# Comparing densities of states near the Fermi level across crystals that contain niobium

Here we have calculated the densities of states near the Fermi level for 15 crystals that contain niobium, using rSCAN as the method and GPAW as the program, and collected the results in a table. The structures used here were not relaxed with the same method but had been relaxed beforehand with PBE+D3(BJ). The values of mean atomic mass are not outcomes of the calculations but follow from the formula of each crystal.

| crystal | structure | DOS within 0.2 eV of the Fermi level (states/eV per atom) | mean atomic mass (u) |
|---|---|---|---|
| Nb2CS2 | P-3m1 | 0.27 | 52.4 |
| NbWS4 | Cm | 0.42 | 67.5 |
| NbWSe2S2 | P-6m2 | 0.44 | 83.1 |
| NbWSe2S2 | P3m1 | 0.45 | 83.1 |
| NbVSe4 | P-6m2 | 0.45 | 76.6 |
| NbSbAs2Cl2 | P-6m2 | 0.52 | 72.6 |
| NbWTe2Se2 | P3m1 | 0.52 | 115.0 |
| NbS2 | CdI2 type | 0.52 | 52.3 |
| NbSbAs2I2 | P-6m2 | 0.60 | 103.1 |
| NbReSe2S2 | P-6m2 | 0.68 | 83.5 |
| NbSeS | R3m | 0.84 | 68.0 |
| NbS2 | P6_3/mmc | 0.84 | 52.3 |
| NbSe2 | R3m | 0.85 | 83.6 |
| NbS2 | R3m | 0.85 | 52.3 |
| NbTeS | R3m | 1.02 | 84.2 |

Knowing the density of states near the Fermi level of a crystal in this table does not tell us much about its mean atomic mass, since the two show no clear relation here. NbS2 (P6_3/mmc) and NbSe2 are close in density of states near the Fermi level, at 0.84 states/eV per atom and 0.85 states/eV per atom, but they differ clearly in mean atomic mass, which is 52.3 u for NbS2 (P6_3/mmc) and 83.6 u for NbSe2.